For 7 sheets that contain germanium, the following table gives the electron affinity and ionisation energy as calculated with r2SCAN in VASP 6.6.1. We use crystal structures that were relaxed beforehand with rev-vdW-DF2.

| crystal | form | electron affinity (eV) | ionisation energy (eV) |
|---|---|---|---|
| Sc2Ge2S5 | 2 layers | 5.0 | 6.1 |
| GeSb2Te3Se | single layer | 4.7 | 5.2 |
| GeSb2Te4 | single layer | 4.1 | 5.0 |
| GeBi2Te4 | single layer | 4.1 | 5.4 |
| GeS | 3 layers | 3.5 | 5.1 |
| GeSe | 2 layers | 3.5 | 4.7 |
| Ge2SeS | single layer | 3.2 | 4.8 |

Where the electron affinity is larger, the ionisation energy is mostly higher too. An exception is GeSb2Te3Se: its electron affinity of 4.7 eV is larger than that of GeBi2Te4 (4.1 eV), while its ionisation energy of 5.2 eV is lower than that of GeBi2Te4 (5.4 eV). The electron affinity is largest for Sc2Ge2S5, at 5.0 eV, and smallest for Ge2SeS, at 3.2 eV.